Point defects in crystals that contain silicon: change in volume per atom, maximum gap near the Fermi level and distance to the site's neighbours

For 13 point defects in crystals that contain silicon, the change in volume per atom, maximum gap near the Fermi level and distance to the site's neighbours were calculated with PBEsol, using the unnamed plane-wave code, and are given in the following table.

| crystal | crystal structure | defect | change in volume (%) | max. gap near the Fermi level (eV) | mean distance to neighbours (Å) |
|---|---|---|---|---|---|
| CaSiO3 | cubic perovskite | Se-doped, cell of 40 atoms | 6.288 | 2.4 | 2.170 |
| LiSiBO4 | I-4 | Zn-doped, cell of 35 atoms | 5.741 | 5.5 | 1.867 |
| CdCuAgSiTe4 | I-4 | 12.5% Pb | 2.497 | 0.2 | 3.048 |
| SiC | P6_3mc | 2.78% As | 2.028 | 1.9 | 2.206 |
| SrSiO3 | C2/c | Ga-doped, cell of 30 atoms | 1.696 | 4.4 | 1.840 |
| SiGe | R-3m | Sb-doped, cell of 28 atoms | 1.464 | 0.3 | 2.600 |
| MgCdSi2As4 | I-4 | Sn-doped, cell of 40 atoms | 1.341 | 0.6 | 2.662 |
| ZnCdSi2As4 | I-4 | Tl-doped, cell of 40 atoms | 1.270 | 0.7 | 2.689 |
| SnSiO4 | C222_1 | Sb-doped, cell of 24 atoms | 1.265 | 1.5 | 1.987 |
| SiGeSn2O8 | Cmm2 | Sb-doped, cell of 48 atoms | 1.000 | 1.1 | 2.042 |
| TiSiC2 | R3m | Al-doped, −1% biaxial strain in the (0001) plane, cell of 64 atoms | 0.155 | 1.1 | 2.020 |
| ZnAg2SiTe4 | I-4 | Sb-doped, cell of 40 atoms | -0.226 | 0.5 | 2.616 |
| Si13Sn | R3 | B-doped, cell of 28 atoms | -3.162 | 0.3 | 2.106 |

The largest maximum gap near the Fermi level in the table belongs to Zn-doped LiSiBO4, with 5.5 eV, and the smallest to CdCuAgSiTe4 with 12.5% Pb, with 0.2 eV. The maximum gap near the Fermi level and the distance to the site's neighbours tend to move in opposite directions across the table. A counterexample is provided by Tl-doped ZnCdSi2As4 and B-doped Si13Sn. The maximum gap near the Fermi level is 0.7 eV for Tl-doped ZnCdSi2As4 and 0.3 eV for B-doped Si13Sn, so that of Tl-doped ZnCdSi2As4 is larger. The distance to the site's neighbours is 2.689 Å for Tl-doped ZnCdSi2As4 and 2.106 Å for B-doped Si13Sn, so that of Tl-doped ZnCdSi2As4 is larger. A mean maximum gap near the Fermi level of 3.0 eV is found for the 5 crystals that contain oxygen, and one of 0.7 eV for the rest.